### Crystals of space group P6_3/mmc that contain sulfur and their calculated density and band gap

This table reports calculated density and band gap for 6 crystals of space group P6_3/mmc that contain sulfur. The calculations used PBEsol in VASP 6.6.1. Unlike the other quantities, the mean atomic mass is obtained from the formula rather than from the calculations.

\begin{tabular}{lrrr}
\hline
crystal & density (g/cm³) & band gap (eV) & mean atomic mass (u) \\
\hline
HgS & 7.73 & 0.000 & 116 \\
Ga2CS & 5.87 & 0.000 & 46 \\
BaVS3 & 4.52 & 0.000 & 57 \\
Cs3AuS & 4.27 & 1.789 & 126 \\
Cs3AgS & 3.47 & 1.657 & 108 \\
Cs3CuS & 3.24 & 1.725 & 99 \\
\hline
\end{tabular}

For the majority of entries, a larger band gap is accompanied by a lower density. Comparing Cs3AuS with Cs3AgS gives a counterexample. The band gap of Cs3AuS (1.789 eV) exceeds that of Cs3AgS (1.657 eV), while the density of Cs3AuS (4.27 g/cm³) is higher than that of Cs3AgS (3.47 g/cm³). Along Cs3CuS 1.725 eV, Cs3AgS 1.657 eV, Cs3AuS 1.789 eV, where one element descends its group in the periodic table, the band gap shows no uniform direction.